Calculations with PBE0@PBE in GPAW gave the band gap, electron affinity and ionisation energy of 12 single layers, which are collected in this table. Structural relaxation had been done beforehand with PBEsol.

| crystal | band gap (eV) | electron affinity (eV) | ionisation energy (eV) |
|---|---|---|---|
| Sb2O3 | 4.8 | 2.0 | 6.8 |
| WMoO4 | 2.6 | 4.6 | 7.2 |
| WS2 | 3.1 | 3.1 | 6.3 |
| BaIF | 6.1 | 1.8 | 7.9 |
| MoO2 | 2.4 | 4.9 | 7.3 |
| NaAlI4 | 3.4 | 3.5 | 6.9 |
| PbBr2 | 4.3 | 3.6 | 7.9 |
| CdBr2 | 5.3 | 3.1 | 8.4 |
| AlBN2 | 5.3 | 1.3 | 6.7 |
| WMoS4 | 3.1 | 3.3 | 6.4 |
| CdI2 | 4.2 | 3.1 | 7.3 |
| NbSeSBr2 | 3.1 | 2.9 | 5.9 |

- The largest band gap in the table, 6.1 eV, was found for BaIF. The smallest, 2.4 eV, was found for MoO2.
- In most cases, a larger electron affinity went with a smaller band gap.
- The tendency did not hold for PbBr2 and WS2. PbBr2 had an electron affinity of 3.6 eV and a band gap of 4.3 eV, while WS2 had 3.1 eV and 3.1 eV, so the larger electron affinity came with the larger band gap.
- Another exception concerned NaAlI4 and NbSeSBr2. Although NaAlI4 had the larger electron affinity, at 3.5 eV against 2.9 eV, its band gap was larger, at 3.4 eV against 3.1 eV for NbSeSBr2.